**Mean nearest-neighbour distance and refractive index for a set of crystals of three elements**

The table below lists the mean nearest-neighbour distance and refractive index of 6 crystals of three elements, all of which were calculated with r2SCAN+D3(BJ)-ATM in the unnamed plane-wave code.

| crystal | mean nearest-neighbour distance (Å) | long-wavelength refractive index |
|---|---|---|
| LaBr2Cl (Pm) | 3.025 | 2.00 |
| Sr2TiO4 (I4/mmm) | 2.103 | 2.13 |
| KNbO3 (R3m) | 2.066 | 2.22 |
| SiSeS (P3m1) | 2.370 | 2.67 |
| GaAlP2 (P3m1) | 2.357 | 2.88 |
| Ga2SbP (I-42d) | 2.437 | 3.48 |

Knowing the mean nearest-neighbour distance of a crystal in this table tells us little about its refractive index. The largest mean nearest-neighbour distance in the table belongs to LaBr2Cl (3.025 Å), and the smallest to KNbO3 (2.066 Å).